For 11 oxygen vacancies in crystals that contain oxygen we computed the defect formation energy, maximum gap near the Fermi level and outward shift of the neighbours with PBEsol in the unnamed plane-wave code, and the results are collected in the table.

| crystal | crystal structure | defect | defect formation energy (eV) | max. gap near the Fermi level (eV) | mean outward shift of neighbours (Å) |
|---|---|---|---|---|---|
| MoO3 | P2_1/c | O vacancy (site 2 of 6), cell of 31 atoms | 0.825 | 1.2 | 0.5 |
| SrCaAu4O8 | I-4 | O vacancy (site 2 of 2), cell of 27 atoms | 2.064 | 1.1 | −0.2 |
| CdO | P4_2/mnm | O vacancy, cell of 31 atoms | 2.403 | 1.0 | −0.2 |
| Zn3Al2SnO8 | Cm | O vacancy (site 8 of 8), cell of 27 atoms | 4.124 | 1.3 | −0.1 |
| MgZnO2 | R3m | O vacancy (next to 1 Mg and 3 Zn), cell of 27 atoms | 4.288 | 2.1 | −0.1 |
| CaFeP2O7 | P-1 | O vacancy (site 7 of 7), cell of 43 atoms | 4.538 | 0.4 | −0.1 |
| LiGaMo2O8 | P-1 | O vacancy (site 6 of 8), cell of 23 atoms | 4.726 | 1.5 | −0.1 |
| Si3GeO8 | C2 | O vacancy (site 3 of 4), cell of 23 atoms | 5.101 | 4.5 | −0.3 |
| HfTiO4 | P2_1 | O vacancy (site 4 of 4), cell of 23 atoms | 5.219 | 2.0 | 0.0 |
| La3YO6 | P3m1 | O vacancy (site 5 of 6), cell of 39 atoms | 6.469 | 2.9 | 0.1 |
| Zr2HfTiO8 | C222 | O vacancy (next to 1 Hf and 2 Zr), cell of 35 atoms | 6.471 | 2.6 | 0.0 |

If you compare two crystals from the table, the one with the higher defect formation energy usually also has the larger maximum gap near the Fermi level. Compare the O vacancy in CaFeP2O7 with the O vacancy in MoO3. Although the O vacancy in CaFeP2O7 has a higher defect formation energy (4.538 eV versus 0.825 eV), its maximum gap near the Fermi level is smaller (0.4 eV versus 1.2 eV). In the maximum gap near the Fermi level column the two ends are the O vacancy in Si3GeO8 and the O vacancy in CaFeP2O7: the O vacancy in Si3GeO8 has the largest maximum gap near the Fermi level with 4.5 eV, and the O vacancy in CaFeP2O7 the smallest maximum gap near the Fermi level with 0.4 eV.

These are neutral defects. Their energies are taken relative to the pure elements, with which atoms are exchanged.